Each row of the table is one of 13 films that contain silicon. The columns hold surface energy and density of states near the Fermi level, and these were computed in Quantum ESPRESSO with PBEsol.

| crystal | crystal structure | film | surface energy (J/m²) | DOS within 0.2 eV of the Fermi level (states/eV per atom) |
|---|---|---|---|---|
| ZrCo2Si2(100) | I4/mmm | 9.3 Å | 2.90 | 0.9 |
| TiPtSi2(010) | Pmn2_1 | 11.2 Å | 1.77 | 0.8 |
| NbSi2(0001) | P6_422 | 17.5 Å | 2.53 | 0.6 |
| HfTiSi2(010) | Pmc2_1 | 15.3 Å | 2.62 | 0.6 |
| CaSi(100) | Cmcm | 9.0 Å | 1.12 | 0.5 |
| HfSi(010) | Pnma | 7.5 Å | 2.10 | 0.5 |
| SrPtSi(001) | P2_13 | 6.5 Å | 1.26 | 0.4 |
| WSi2(110) | I4/mmm | 13.6 Å | 2.55 | 0.4 |
| Pt2SiGe(100) | Pmn2_1 | 5.4 Å | 1.53 | 0.4 |
| Ni2SiGe(010) | Pmc2_1 | 16.9 Å | 2.25 | 0.4 |
| NiPdSi2(010) | P2_1/m | 10.2 Å | 1.82 | 0.4 |
| CoNi2Si6(11-20) | P-3m1 | 7.6 Å | 1.62 | 0.3 |
| MoSi2(001) | I4/mmm | 15.6 Å | 2.63 | 0.3 |

The surface energy is highest for ZrCo2Si2(100) (2.90 J/m²) and lowest for CaSi(100) (1.12 J/m²). Knowing the density of states near the Fermi level of a crystal here tells us little about its surface energy. The two are not clearly related. Of the crystals in the table, 3 contain platinum. These have a mean surface energy of 1.52 J/m². The other crystals have a mean of 2.21 J/m².